Surface energy and mean nearest-neighbour distance of films with (001) faces that contain germanium

This table holds 10 films with (001) faces that contain germanium. Each row gives the surface energy and mean nearest-neighbour distance, calculated with SevenNet-l3i5 in SevenNet 0.13.0.

| crystal | crystal structure | film | surface energy (J/m²) | mean nearest-neighbour distance (Å) |
|---|---|---|---|---|
| SrCaGe(001) | Pnma | 18.4 Å | 0.38 | 3.0951 |
| MoGe2(001) | Pnma | 17.1 Å | 1.84 | 2.5895 |
| NiGe(001) | Pnma | 8.8 Å | 0.98 | 2.3577 |
| HfGeO4(001) | I4_1/a | 5.2 Å | 0.87 | 1.8469 |
| PtGe(001) | Pnma | 12.3 Å | 0.90 | 2.5301 |
| GeO2(001) | rutile | 7.2 Å | 1.93 | 1.8471 |
| Hf3Co2Ge3(001) | Cmcm | 13.2 Å | 1.36 | 2.4800 |
| Ni2SiGe(001) | P2_1/m | 11.3 Å | 0.99 | 2.3102 |
| Al2Ga2GeO8(001) | C2/m | 15.2 Å | 1.21 | 1.8421 |
| Ga2Ge2O7(001) | C2/c | 13.9 Å | 0.84 | 1.7751 |

In this table the surface energy and the mean nearest-neighbour distance show no clear relation. At the top of the surface energy scale stands GeO2(001), with 1.93 J/m². At the bottom stands SrCaGe(001), with 0.38 J/m².